Crystals of four elements: computed Young's modulus, transverse speed of sound and heat capacity at 300 K

This entry collects Young's modulus, transverse speed of sound and heat capacity at 300 K of 10 crystals of four elements, each obtained with PET-OMAD-S in UPET 0.3.1.

```
crystal	Young's modulus (GPa)	transverse speed of sound (km/s)	isobaric heat capacity at 300 K (J/(K·mol of atoms))
ScAlIn2N4 (R-3m)	275.5	4.0	20.2
ScGaInN3 (P3m1)	241.7	3.7	20.7
LuYCo6B4 (P6/mmm)	287.5	3.6	21.0
Li2MgZnAs2 (P-4m2)	90.4	3.1	23.0
NbVFe2Sb2 (P-4m2)	146.1	2.5	23.1
LiMgPtSn (F-43m)	102.6	2.1	23.5
BaSrCd4As4 (C2/m)	69.4	2.1	24.8
AlGaIn2Sb4 (P-42m)	59.2	2.1	23.8
Cs2NaInF6 (Fm-3m)	51.4	2.0	23.8
Li2GaInTe4 (I-4)	30.8	1.6	23.5
```

- The Young's modulus tends to follow the transverse speed of sound: a higher transverse speed of sound usually comes with a higher Young's modulus.
- The tendency does not hold for ScAlIn2N4 and LuYCo6B4. With a higher transverse speed of sound (4.0 km/s against 3.6 km/s), ScAlIn2N4 still has a lower Young's modulus (275.5 GPa against 287.5 GPa).
- The Young's modulus of LuYCo6B4, 287.5 GPa, is the highest Young's modulus listed, while that of Li2GaInTe4, 30.8 GPa, is the lowest Young's modulus.
- The mean Young's modulus is 74.6 GPa for the 3 crystals that contain lithium and 161.5 GPa for all others.